**Calculated minimum direct gaps of crystals of space group R-3m**

For 14 crystals of space group R-3m, the minimum direct gaps listed here come from calculations with WC, carried out in Elk. The crystal structures used here had previously been brought to equilibrium with PBEsol. The mean atomic mass listed in the table is not a result of the calculations. It follows directly from the chemical formula.

| crystal | mean atomic mass (u) | minimum direct gap (eV) |
|---|---|---|
| Na2Li2TeO | 34 | 0.6 |
| GaInN2 | 53 | 0.6 |
| Ba2SbCl | 108 | 0.8 |
| Ba2AsCl | 96 | 1.0 |
| NaCoO2 | 28 | 1.0 |
| RbTlO2 | 80 | 1.1 |
| GaP | 50 | 1.1 |
| NaCu3O2 | 41 | 1.3 |
| YTlSe2 | 113 | 1.7 |
| BaHgO2 | 92 | 2.7 |
| KLaS2 | 61 | 2.8 |
| KLaO2 | 53 | 3.8 |
| KYO2 | 40 | 4.2 |
| NaInF4 | 36 | 4.4 |

Among the 3 entries that contain potassium, the mean minimum direct gap is 3.6 eV, while for the others it is 1.5 eV. No consistent relation between the mean atomic mass and the minimum direct gap emerges from these values.